Using PBE in CP2K, effective hole mass, band gap, density and effective electron mass were calculated for 9 crystals of space group C2 that contain oxygen, and the table gives the results.

```
crystal        hole mass (mₑ)  band gap (eV)  density (g/cm³)  electron mass (mₑ)
Na2AlGaSi4O12           4.250            4.5            3.476                0.45
SiGeSn2O8               3.805            2.5            3.764                0.52
YAlSi2O7                2.532            4.8            3.821                0.48
SiSn2CO8                5.709            2.4            3.976                0.57
Ge2CO6                  3.916            3.4            4.040                0.53
CdSi2SnO7               1.857            2.4            4.847                0.36
AuAsP2O7                2.288            2.0            4.978                1.52
Au2AsPO8                2.454            1.7            5.436                3.12
LaScTa2O8               2.353            3.6            7.375                1.35
```

With 7.375 g/cm³, LaScTa2O8 has the highest density in the table, while Na2AlGaSi4O12 has the lowest, 3.476 g/cm³. As a rule, a higher density goes with a larger effective electron mass in this table.

Compare CdSi2SnO7 with SiGeSn2O8: CdSi2SnO7 has the higher density, 4.847 g/cm³ against 3.764 g/cm³, and still its effective electron mass (0.36 mₑ) is smaller than that of SiGeSn2O8 (0.52 mₑ). Taking the 5 crystals that contain silicon as one group, their mean density is 3.977 g/cm³, against 5.457 g/cm³ for the rest.